**Films that contain iodine: calculated band gap and ionisation energy**

This table collects HSE06 results for the band gap and ionisation energy of 7 films that contain iodine. I performed the calculations with VASP. Before these calculations, I relaxed the crystal structures with a different method, PBE.

| crystal | crystal structure | film | band gap (eV) | ionisation energy (eV) |
|---|---|---|---|---|
| CsI(110) | CsCl type | 13.2 Å | 4.28 | 5.644 |
| ScSnSe2I(100) | I-4m2 | 9.0 Å | 2.08 | 6.161 |
| Cu2HgI4(101) | I-42m | 5.6 Å | 2.35 | 6.254 |
| Na3ICl2(11-20) | P-3m1 | 8.5 Å | 4.37 | 6.362 |
| CsI3(001) | Pnma | 15.7 Å | 2.83 | 6.788 |
| Li2ICl(11-20) | R-3m | 4.0 Å | 5.36 | 7.208 |
| LiI(10-10) | wurtzite | 15.8 Å | 5.35 | 7.301 |

I observe a tendency for the ionisation energy to increase along with the band gap, with some exceptions. Compare CsI(110) and Cu2HgI4(101). The band gap of CsI(110) is larger (4.28 eV against 2.35 eV), but its ionisation energy is lower (5.644 eV against 6.254 eV), contrary to the tendency.